### Crystals that contain yttrium, calculated Debye temperature and formation energy

Listed are 9 crystals that contain yttrium with their Debye temperature and formation energy, all computed at the SevenNet-l3i5 level in SevenNet.

| crystal | elastic Debye temperature (K) | formation energy (eV/atom) |
|---|---|---|
| YSc2N3 (P-3m1) | 708.13 | −1.8328 |
| LuYAl2O6 (P2_1/c) | 477.89 | −3.1293 |
| Y2ScAl2N5 (R3m) | 447.06 | −1.3019 |
| LaYSi2O7 (C2/m) | 417.71 | −3.2076 |
| NaLiY2S4 (Cm) | 341.02 | −1.8296 |
| LaLuY2O6 (Pm) | 333.30 | −3.4859 |
| La5YO9 (P3m1) | 279.33 | −3.4331 |
| La2LuYO6 (P3m1) | 252.05 | −3.4537 |
| YPtSb (half-Heusler) | 232.19 | −1.2267 |

Of these crystals, YPtSb has the highest formation energy, at −1.2267 eV/atom, and LaLuY2O6 the lowest formation energy, at −3.4859 eV/atom. In this table, the formation energy does not follow the Debye temperature in any clear way. The 5 crystals that contain oxygen have a mean formation energy of −3.3419 eV/atom, the others one of −1.5477 eV/atom.